**Table of effective hole mass, minimum direct gap and effective electron mass for single layers**

Calculated effective hole mass, minimum direct gap and effective electron mass for 11 single layers. Method: r2SCAN. Code: VASP. Note on geometry. Relaxed earlier with r2SCAN+D3(BJ), a different method.

```
crystal	hole mass (mₑ)	minimum direct gap (eV)	electron mass (mₑ)
PbO	1.468	3.227	0.41
ZnSn5O6	2.440	2.969	1.49
GaSe	0.889	2.580	0.27
ZrNCl	2.212	2.467	0.54
InSe	0.630	2.414	0.32
ZrS2	0.281	2.031	0.52
BiSbS3	1.413	1.628	0.29
ZrSeS	0.232	1.595	0.47
Bi2Te2S	0.348	1.514	0.11
Bi2Te2Se	0.341	1.475	0.11
WMoTeSe3	0.547	1.432	0.48
```

The effective hole mass of ZnSn5O6 is the largest here, 2.440 mₑ. That of ZrSeS is the smallest, 0.232 mₑ. Trend: larger effective hole mass, larger minimum direct gap. It holds for most rows, not all. WMoTeSe3 is an exception with respect to ZrS2. Its effective hole mass is larger (0.547 mₑ against 0.281 mₑ), but its minimum direct gap is smaller (1.432 eV against 2.031 eV). Of these crystals, 5 contain selenium. Their effective hole masses average 0.528 mₑ, against 1.360 mₑ for the others.